# Table of band gaps for crystals of space group Cmmm that contain fluorine

For 11 crystals of space group Cmmm that contain fluorine, we calculated the band gaps with r2SCAN in VASP 6.6.1, and the results are listed in the table. Before these calculations, the structures had been relaxed with PBE, which is not the method used for the values here. Do not confuse the mean atomic mass with the calculated values. It is taken from the formula.

\begin{tabular}{lrr}
\hline
crystal & band gap (eV) & mean atomic mass (u) \\
\hline
MgNiF4 & 3.10 & 26 \\
MgHgF4 & 2.61 & 50 \\
Nb3O7F & 1.98 & 37 \\
MnNiF4 & 1.64 & 32 \\
FeSnF4 & 0.87 & 42 \\
NbSb2O7F & 0.46 & 42 \\
LiNiF4 & 0.36 & 24 \\
Sb3O7F & 0.00 & 45 \\
FeCoF4 & 0.00 & 32 \\
NiAgF4 & 0.00 & 40 \\
MgPdF4 & 0.00 & 34 \\
\hline
\end{tabular}

In this table there is no clear relation between band gap and mean atomic mass. The mean band gap is 1.90 eV for the 3 crystals that contain magnesium and 0.66 eV for all the others.